All 11 films that contain copper in the table were calculated in VASP with PBE+D3(BJ), and the electron affinity and band gap given are the resulting values. The geometries used here come from an earlier relaxation with PBEsol.

| crystal | crystal structure | film | electron affinity (eV) | band gap (eV) |
|---|---|---|---|---|
| Cu5Br2Cl3(110) | – | 9 Å, Br at the surface | 3.974 | 1.125 |
| Cu2O(111) | Pn-3m | 9.8 Å | 4.259 | 0.550 |
| TlCuSe2(110) | I-42d | 8.3 Å | 4.682 | 0.199 |
| CuCl(11-20) | wurtzite | 3.7 Å | 3.125 | 1.673 |
| Cu5Cl3F2(110) | – | 9 Å, F at the surface | 4.045 | 0.705 |
| InCuO2(11-20) | R-3m | 9.9 Å | 4.220 | 0.309 |
| Cu5I2Cl3(110) | – | 9 Å, I at the surface | 3.700 | 0.865 |
| GaCuTeS(11-20) | R3m | 7.9 Å | 4.062 | 0.725 |
| GaCuSe2(110) | I-42d | 7.9 Å | 3.998 | 1.125 |
| LiCuS2(100) | Pnnm | 11.7 Å | 5.205 | 0.646 |
| Ba2CuO3(010) | Immm | 8.2 Å | 2.404 | 0.651 |

A larger electron affinity tends to go with a smaller band gap, although not in every case. Comparing GaCuSe2(110) and Ba2CuO3(010) shows an exception. The electron affinity is larger for GaCuSe2(110) (3.998 eV) than for Ba2CuO3(010) (2.404 eV). The band gap, however, is larger for GaCuSe2(110) (1.125 eV) than for Ba2CuO3(010) (0.651 eV).